The mean nearest-neighbour distance and band gap reported here for 8 crystals of space group Pn-3m are calculated values. I obtained them with r2SCAN, as implemented in GPAW, and list them in the table.

| crystal | mean nearest-neighbour distance (Å) | band gap (eV) |
|---|---|---|
| Hg3Sb2 | 2.96 | 0.000 |
| Cd3Sb2 | 2.92 | 0.000 |
| Hg3P2 | 2.73 | 0.000 |
| Na2Se | 2.71 | 1.853 |
| Mg3As2 | 2.67 | 1.238 |
| Hg2S | 2.62 | 0.000 |
| Li2S | 2.27 | 3.358 |
| Cu2Se | 2.24 | 1.929 |

I observe a general tendency for the mean nearest-neighbour distance to be smaller in crystals whose band gap is larger, with some exceptions. I find a departure from this tendency in Na2Se and Hg2S. The band gap is 1.853 eV for Na2Se and 0.000 eV for Hg2S, so it is larger for Na2Se, yet the mean nearest-neighbour distance of Na2Se, 2.71 Å, is larger than the 2.62 Å of Hg2S. At 2.96 Å, the mean nearest-neighbour distance of Hg3Sb2 is the largest in the table. The smallest mean nearest-neighbour distance, 2.24 Å, belongs to Cu2Se.